In the table below are the volume per atom and formation energy of 9 crystals of four elements. These values were not taken from elsewhere but calculated by us with vdW-DF-cx in SIESTA 5.4.2. We list the mean atomic mass only for reference, since it follows from the chemical formula and not from the calculations.

| crystal | structure | volume per atom (Å³) | mean atomic mass (u) | formation energy (eV/atom) |
|---|---|---|---|---|
| Zr2HfTiO8 | C222 | 13.5 | 44.7 | −3.610 |
| LaAl2BiO6 | P4/nbm | 10.9 | 49.8 | −3.031 |
| CaMg2Sn2S5 | I4/mmm | 21.9 | 48.6 | −1.365 |
| ZrTiSn2Se8 | P2/m | 25.4 | 84.0 | −0.802 |
| Ti2NbMoSi4 | Pmm2 | 14.9 | 49.6 | −0.439 |
| HfTaSi2Ge2 | C2 | 16.1 | 93.5 | −0.434 |
| Y6Tl2SiC | Fm-3m | 26.4 | 98.2 | −0.431 |
| AlInSbN | Cm | 20.1 | 69.4 | −0.284 |
| In4BSb4As | R3m | 30.8 | 103.2 | 0.153 |

The volume per atom ranges from 10.9 Å³ for LaAl2BiO6 up to 30.8 Å³ for In4BSb4As. In most cases, the crystals whose volume per atom is larger are also those whose mean atomic mass is higher. The comparison between CaMg2Sn2S5 and LaAl2BiO6 runs the other way. Although the volume per atom of CaMg2Sn2S5 is larger, at 21.9 Å³ against 10.9 Å³, its mean atomic mass is lower, at 48.6 u against 49.8 u.